Data brief: formation energy and density of states near the Fermi level of crystals that contain phosphorus

Using GPAW, PBEsol calculations were carried out for 9 crystals that contain phosphorus. The table holds their calculated formation energy and density of states near the Fermi level. Mean atomic masses were taken from the chemical formulas, not from the calculations.

```
crystal      structure  formation energy (eV/atom)  mean atomic mass (u)  DOS within 0.2 eV of the Fermi level (states/eV per atom)
Sc2PCl            Fmmm                       −1.25                  39.1                                                        0.7
SrMnP2          P4/nmm                       −0.71                  51.1                                                        0.9
Fe2Cu2AsP         P4mm                       −0.05                  57.4                                                        0.7
LaNi2P2         I4/mmm                       −1.08                  63.6                                                        0.4
Cu2BiPS2        I4/mmm                        0.02                  71.9                                                        0.7
BaCu2AsP          I4mm                       −0.55                  74.1                                                        0.5
LiZn4Bi2P       P4/mmm                        0.07                  89.7                                                        0.2
In2SbP             R3m                       −0.10                  95.6                                                        0.1
Ba2Hf2P3Br3      P-6m2                       −1.26                  96.4                                                        0.2
```

The highest density of states near the Fermi level in the table belonged to SrMnP2 (0.9 states/eV per atom), the lowest to In2SbP (0.1 states/eV per atom). Crystals with a higher density of states near the Fermi level mostly had a lower mean atomic mass. Against this, SrMnP2 had a higher density of states near the Fermi level than Sc2PCl (0.9 states/eV per atom and 0.7 states/eV per atom), while its mean atomic mass was higher (51.1 u and 39.1 u).